## Results for crystals of space group I-4: density, mean nearest-neighbour distance and band gap

The table lists the density, mean nearest-neighbour distance and band gap of 19 crystals of space group I-4, calculated with PBEsol in GPAW. The mean atomic mass is not a result of the calculations but follows directly from the formula.

```
crystal,density (g/cm³),mean nearest-neighbour distance (Å),mean atomic mass (u),band gap (eV)
CaGa2Se4,4.601,2.49,70.8,2.11
CuAgHgSnS4,5.736,2.36,77.4,0.00
LiIn2AgTe4,5.455,2.75,106.9,0.82
GeSnTe4,5.782,2.64,117.0,0.00
TiGeO4,2.472,1.77,30.7,3.95
CaMgMo2Se8,4.863,2.42,74.0,0.00
MgCdGe2As4,4.868,2.49,72.7,0.26
GaInCuAgSe4,5.740,2.45,84.0,0.00
CaMgInAgSe4,4.378,2.61,75.4,1.18
AlGa4Bi5,7.069,2.74,135.1,0.00
AlGaIn2As4,5.126,2.50,78.3,0.37
ZnHgSnSe4,6.206,2.50,100.1,0.65
Al2InAgTe4,5.587,2.72,98.4,0.00
AlNO4,2.661,1.44,17.5,5.82
YTaSiGeO8,6.715,1.80,41.5,3.43
ZnCdGe2As4,5.453,2.47,77.8,0.00
LaTiSnO6,5.513,2.01,44.6,0.00
AlCuGeSe4,5.003,2.40,68.4,0.95
Al2CdSe4,4.532,2.44,68.9,2.03
```

Crystals with a larger mean nearest-neighbour distance tend to have a higher mean atomic mass as well, though not without exception. Compare CaGa2Se4 and CuAgHgSnS4: the first has the larger mean nearest-neighbour distance, 2.49 Å against 2.36 Å, but its mean atomic mass is lower, 70.8 u against 77.4 u.

Calculations with PBEsol generally yield band gaps smaller than the measured ones. Whether every one of these crystals can actually be made is not settled by such calculations. Some are known only on paper.